**Calculated minimum optical phonon frequency, density and maximum zone-centre phonon frequency without LO shift of crystals of space group P-4m2 that contain carbon**

We collect here the minimum optical phonon frequency, density and maximum zone-centre phonon frequency without LO shift of 8 crystals of space group P-4m2 that contain carbon. r2SCAN calculations in VASP 6.6.1 provide every value.

| crystal | min. optical phonon at Γ (cm⁻¹) | density (g/cm³) | max. phonon at Γ, no LO shift (cm⁻¹) |
|---|---|---|---|
| Al2CO | 310.09 | 3.08 | 817 |
| MoSiC2 | 213.55 | 5.23 | 708 |
| Si3C | 205.05 | 2.72 | 633 |
| Si2GeC | 167.32 | 3.86 | 620 |
| MgScGaC2 | −97.85 | 3.72 | 544 |
| SiSn2C | 90.43 | 5.40 | 495 |
| ScGaCdC2 | −103.36 | 5.27 | 474 |
| GePb2C | 48.05 | 8.19 | 431 |

As a rule, the crystals with the higher maximum zone-centre phonon frequency without LO shift show the lower density. Compare MoSiC2 with MgScGaC2: the maximum zone-centre phonon frequency without LO shift of MoSiC2, 708 cm⁻¹, exceeds that of MgScGaC2, 544 cm⁻¹, yet the density of MoSiC2, 5.23 g/cm³, is higher than the 3.72 g/cm³ of MgScGaC2. Si3C has the lowest density of the set and GePb2C the highest, with 2.72 g/cm³ and 8.19 g/cm³.

Whenever the table gives a negative phonon frequency, it represents an imaginary one, and the corresponding structure is not stable in this form.